## Mean nearest-neighbour distance and density of crystals of space group P-3m1, calculated values

I computed the mean nearest-neighbour distance and density for 9 crystals of space group P-3m1 with PET-OMAD-S, using UPET, and collect the results in the following table. I did not calculate the mean atomic mass. It is fixed by the chemical formula alone.

```
crystal       mean nearest-neighbour distance (Å)  mean atomic mass (u)  density (g/cm³)
Ta3SiB2                                      2.31                 98.76            12.13
Li2MgAg3                                     2.72                 60.30             6.24
Li2W3O9                                      1.95                 50.67             6.88
AlGa3Cu4O8                                   1.88                 38.65             6.02
Ag2Au3Pt4Sn3                                 2.75                161.92            15.50
NbBiTe2                                      2.97                139.27             8.71
WMoSi2                                       2.50                 83.99             9.58
LaSc2N3                                      2.32                 45.14             5.68
Hg3Te2Se                                     2.92                155.99            10.12
```

In most cases, the crystal with the higher density also has the higher mean atomic mass. One counterexample is Ta3SiB2 compared with NbBiTe2. Its density is higher (12.13 g/cm³ versus 8.71 g/cm³), while its mean atomic mass is lower (98.76 u versus 139.27 u). Density is mean atomic mass over volume per atom. The mean mass is higher for NbBiTe2, but its volume per atom of 26.543 Å³ exceeds the 13.524 Å³ of Ta3SiB2 by enough to make NbBiTe2 less dense. In this table Ag2Au3Pt4Sn3 has the highest density, 15.50 g/cm³, and LaSc2N3 the lowest, 5.68 g/cm³.